# Calculated density of states near the Fermi level, volume per atom and formation energy of crystals that contain copper

The data cover 16 crystals that contain copper. Their density of states near the Fermi level, volume per atom and formation energy were computed in SIESTA at the PBEsol level. Unlike the other columns, the mean atomic mass is fixed by the formula.

\begin{tabular}{lrrrr}
\hline
crystal & DOS within 0.2 eV of the Fermi level (states/eV per atom) & mean atomic mass (u) & volume per atom (Å³) & formation energy (eV/atom) \\
\hline
Hf2Cu (I4/mmm) & 0.491 & 140.2 & 18.0 & -0.1536 \\
Cu3AuSn4 (P-3m1) & 0.321 & 107.8 & 19.4 & -0.0385 \\
Ni2CuAuSn4 (P2/m) & 0.445 & 106.6 & 18.4 & -0.1086 \\
In2CuPd3Sn2 (Pmm2) & 0.366 & 106.2 & 18.3 & -0.2095 \\
CuAg7 (Fm-3m) & 0.280 & 102.3 & 16.1 & 0.0490 \\
In2Cu (I4/mcm) & 0.357 & 97.7 & 19.4 & 0.0175 \\
TaAlCuAg (P4mm) & 0.294 & 94.8 & 14.9 & -0.0827 \\
In3Cu2 (C2/m) & 0.347 & 94.3 & 18.9 & 0.1825 \\
Cu3Ag3Sn2 (P-6m2) & 0.266 & 94.0 & 16.3 & 0.0607 \\
SrCuAgGe2 (I-4m2) & 0.310 & 80.9 & 19.7 & -0.3794 \\
HfCu2P2 (P-3m1) & 0.125 & 73.5 & 15.0 & -0.6176 \\
Cu3AsSe4 (I-42m) & 0.389 & 72.7 & 22.0 & -0.0293 \\
Cu5Ag (P4/mmm) & 0.287 & 70.9 & 12.2 & 0.0623 \\
LaAl3Cu (I4mm) & 0.277 & 56.7 & 19.3 & -0.4532 \\
CuPbH4 (P4/mmm) & 0.198 & 45.8 & 9.6 & 0.3998 \\
Al4NiCu3 (R3) & 0.257 & 44.7 & 12.9 & -0.2812 \\
\hline
\end{tabular}

- The density of states near the Fermi level ranges from 0.125 states/eV per atom for HfCu2P2 to 0.491 states/eV per atom for Hf2Cu.
- In most cases, the crystal with the higher density of states near the Fermi level also has the higher mean atomic mass. Some pairs break this pattern.
- Against the trend, the mean atomic mass of Cu3AsSe4 is lower than that of CuAg7, at 72.7 u against 102.3 u. This holds although the density of states near the Fermi level of Cu3AsSe4 is higher, at 0.389 states/eV per atom against 0.280 states/eV per atom.
- CuAg7 and LaAl3Cu agree closely in density of states near the Fermi level, with 0.280 states/eV per atom and 0.277 states/eV per atom. They differ clearly in mean atomic mass, with 102.3 u and 56.7 u.